# Calculated band gap and formation energy of crystals that contain oxygen

The table below lists the band gap and formation energy of 12 crystals that contain oxygen, as calculated with r2SCAN+D3(BJ)-ATM in the unnamed plane-wave code.

```
crystal     structure  band gap (eV)  formation energy (eV/atom)
SiO2         P4_2/mnm          6.623                      -2.929
Ba3TaNbO8         R3m          5.290                      -3.221
ScGaO3            R3c          4.738                      -2.959
LiTaO3            R3c          4.386                      -2.970
HfSn3O8          C222          3.210                      -2.300
MgZnO2         Pmc2_1          2.686                      -2.272
HfTi3O8          C222          2.677                      -3.438
AlGaCu2O4       P-3m1          1.749                      -1.904
Mg2Zn3CdO6         Cm          1.614                      -1.959
SrCdO2         P4/mmm          0.610                      -2.108
Ru3WO8           Immm          0.000                      -1.484
SrAgO2         P4/mmm          0.000                      -1.698
```

For MgZnO2 and HfTi3O8, the band gap was close (2.686 eV and 2.677 eV), whereas the formation energy was not: -2.272 eV/atom for MgZnO2 and -3.438 eV/atom for HfTi3O8. Crystals with a larger band gap tended to have a lower formation energy. Compared with HfTi3O8, SiO2 had a larger band gap, 6.623 eV against 2.677 eV, and yet a higher formation energy, -2.929 eV/atom against -3.438 eV/atom, contrary to the tendency.